## Crystals that contain cobalt: net spin moment per atom, mean nearest-neighbour distance and density

I ran PBEsol calculations in Quantum ESPRESSO for 11 crystals that contain cobalt, and the table collects their net spin moment per atom, mean nearest-neighbour distance and density. The mean atomic mass needs no calculation and follows directly from each formula.

| crystal | structure | net moment per atom (μB) | mean atomic mass (u) | mean nearest-neighbour distance (Å) | density (g/cm³) |
|---|---|---|---|---|---|
| ZnCoSeO | P3m1 | 0.7 | 55 | 2.062 | 5.8 |
| FeCo2 | I4/mmm | 1.9 | 58 | 2.425 | 9.0 |
| FeCoNi2 | P4/mmm | 1.4 | 58 | 2.443 | 9.1 |
| Fe6CoNi5 | P4/mmm | 1.7 | 57 | 2.475 | 8.8 |
| AlFeCo2 | Cmmm | 1.2 | 50 | 2.425 | 7.5 |
| CoCu2PbSe4 | I-42m | 0.3 | 89 | 2.372 | 6.6 |
| FeCo | Amm2 | 2.2 | 57 | 2.408 | 8.7 |
| TiCoCu2Se4 | I-42m | 0.4 | 69 | 2.357 | 5.5 |
| Fe2Co3Ni3Pd | P31m | 1.4 | 63 | 2.446 | 9.4 |
| CdCoAs | P4/nmm | 0.2 | 82 | 2.504 | 8.5 |
| Fe3Co6Si2Ge | P-3m1 | 1.4 | 54 | 2.394 | 8.3 |

Where the mean nearest-neighbour distance is larger, the density is usually higher too. One case against the trend: for CdCoAs the mean nearest-neighbour distance is 2.504 Å and the density is 8.5 g/cm³, for FeCo2 the mean nearest-neighbour distance is 2.425 Å and the density is 9.0 g/cm³. The larger mean nearest-neighbour distance here comes with the lower density. The 3 crystals that contain selenium have a mean density of 6.0 g/cm³. The others average 8.7 g/cm³. Density ranges from 5.5 g/cm³ for TiCoCu2Se4 up to 9.4 g/cm³ for Fe2Co3Ni3Pd.

Whether these crystals can all be made is outside what the calculations show, and a few of them exist only on paper.